Using GPAW 26.7.0 at the PBE level, we computed the Fermi velocity and bulk modulus of 8 crystals of space group P4/mmm. The table collects these results.

| crystal | mean Fermi velocity (×10⁵ m/s) | bulk modulus (GPa) |
|---|---|---|
| LiBi | 13.29 | 35.74 |
| GaInTe2 | 7.50 | 41.54 |
| InCuTe2 | 6.81 | 53.98 |
| LiAlAg2 | 12.13 | 68.37 |
| GaAlAs2 | 6.45 | 78.75 |
| Al3Co | 5.78 | 105.90 |
| Ta2SiC | 6.67 | 215.52 |
| HfCrN2 | 5.69 | 239.80 |

Crystals with a higher Fermi velocity mostly have a lower bulk modulus, although this is a tendency rather than a strict rule. LiAlAg2 and GaInTe2 go against this. The Fermi velocity is higher for LiAlAg2 (12.13 ×10⁵ m/s) than for GaInTe2 (7.50 ×10⁵ m/s), whereas the bulk modulus of LiAlAg2, 68.37 GPa, is higher than that of GaInTe2, 41.54 GPa. With a Fermi velocity of 5.78 ×10⁵ m/s and 5.69 ×10⁵ m/s, Al3Co and HfCrN2 are almost alike in this respect. Their bulk modulus is not: 105.90 GPa against 239.80 GPa.